Density of states near the Fermi level and work function of films with (001) faces

Calculated density of states near the Fermi level and work function are given for 18 films with (001) faces. The calculations were done with LDA in VASP. A separate method, PBE, was used earlier to relax the structures.

| crystal | crystal structure | film | DOS within 0.2 eV of the Fermi level (states/eV per atom) | work function (eV) |
|---|---|---|---|---|
| Al2Co(001) | P2/m | 6.3 Å | 0.625 | 4.631 |
| Ag(001) | fcc | 10.4 Å | 0.263 | 4.624 |
| InAs(001) | rock salt | 11.5 Å | 0.537 | 4.789 |
| MoSi2(001) | I4/mmm | 7.9 Å | 0.539 | 4.634 |
| TiGe2(001) | Fddd | 11.0 Å | 0.775 | 4.366 |
| CuAuSn(001) | I4/mmm | 6.5 Å | 0.329 | 4.716 |
| Co(001) | Fd-3m | 7.6 Å | 1.378 | 4.768 |
| Al4Ni3(001) | C2/m | 4.6 Å | 0.594 | 4.522 |
| Ti3Al2Cu(001) | P2/m | 6.8 Å | 1.396 | 4.616 |
| NbC(001) | rock salt | 11.2 Å | 0.379 | 4.027 |
| GaPt(001) | P2_13 | 9.9 Å | 0.362 | 4.932 |
| Fe(001) | bcc | 9.9 Å | 1.330 | 4.319 |
| AlCo(001) | P2_13 | 9.2 Å | 1.210 | 4.758 |
| Mg2Zn(001) | – | 10 Å, Mg at the surface | 0.347 | 4.009 |
| WMo(001) | P2_1/m | 15.6 Å | 0.644 | 4.464 |
| Ni2SiGe(001) | P2_1/m | 17.3 Å | 0.366 | 4.704 |
| Cu2Sb(001) | P4/nmm | 18.5 Å | 0.341 | 4.750 |
| AuSn4(001) | Ccce | 10.0 Å | 0.459 | 4.539 |

The work function and the density of states near the Fermi level are not related in any clear way here. Nearly equal work function does not mean equal density of states near the Fermi level here. MoSi2(001) has 4.634 eV and 0.539 states/eV per atom. Ti3Al2Cu(001) has 4.616 eV and 1.396 states/eV per atom. A mean density of states near the Fermi level of 1.071 states/eV per atom is obtained for the 3 crystals that contain cobalt. The remaining crystals give 0.577 states/eV per atom. Of all entries, the density of states near the Fermi level of Ti3Al2Cu(001) is highest (1.396 states/eV per atom). That of Ag(001) is lowest (0.263 states/eV per atom).